### Crystals of space group P2/m that contain oxygen: formation energies

What follows is a table of formation energies for 11 crystals of space group P2/m that contain oxygen, computed with PBEsol in Quantum ESPRESSO 7.5. Unlike the other columns, the mean atomic mass follows from the formula alone.

<table>
<tr><th>crystal</th><th>mean atomic mass (u)</th><th>formation energy (eV/atom)</th></tr>
<tr><td>HfTiW2O8</td><td>60.2</td><td>-2.539</td></tr>
<tr><td>Ta3WO8</td><td>71.2</td><td>-2.479</td></tr>
<tr><td>Nb3WO8</td><td>49.2</td><td>-2.433</td></tr>
<tr><td>TiNbRu2O8</td><td>39.2</td><td>-1.958</td></tr>
<tr><td>Na3Cr3GeO8</td><td>28.4</td><td>-1.936</td></tr>
<tr><td>SiSn3O8</td><td>42.7</td><td>-1.921</td></tr>
<tr><td>ScInCu2O4</td><td>43.9</td><td>-1.781</td></tr>
<tr><td>IrRuMo2O8</td><td>51.1</td><td>-1.486</td></tr>
<tr><td>GaInCd4O6</td><td>60.8</td><td>-1.093</td></tr>
<tr><td>NaCu7O4</td><td>44.3</td><td>-0.501</td></tr>
<tr><td>InAg7O4</td><td>77.8</td><td>-0.121</td></tr>
</table>

InAg7O4 has the highest formation energy here (-0.121 eV/atom), and HfTiW2O8 the lowest (-2.539 eV/atom). Comparing mean atomic mass with formation energy across the table, I don't see a clear pattern. Splitting the table, the 3 crystals that contain tungsten average -2.484 eV/atom in formation energy, and the others -1.350 eV/atom.